Minimum direct gap and mean nearest-neighbour distance of films with (110) faces

The table lists minimum direct gap and mean nearest-neighbour distance for 9 films with (110) faces, calculated with HSE06 in VASP.

```
crystal        crystal structure    film  minimum direct gap (eV)  mean nearest-neighbour distance (Å)
TaNO(110)                 P2_1/c   7.0 Å                     3.07                                 1.96
CdZnS2(110)                I-42d   4.0 Å                     3.46                                 2.31
SiN2(110)                   Pa-3   6.3 Å                     1.97                                 1.58
AlInP2(110)                I-42d   6.0 Å                     1.41                                 2.38
SnS2(110)                  I-42d   8.1 Å                     2.79                                 2.33
MgZnSe2(110)               I-42d   4.1 Å                     3.76                                 2.41
Mg3BN3(110)               P4/mmm   6.5 Å                     2.16                                 1.74
TlCl(110)              rock salt  11.2 Å                     3.01                                 3.12
Pb3TeSe2(110)               P2/m  11.4 Å                     0.97                                 2.92
```

Within this set, there is no evident tendency linking minimum direct gap with mean nearest-neighbour distance.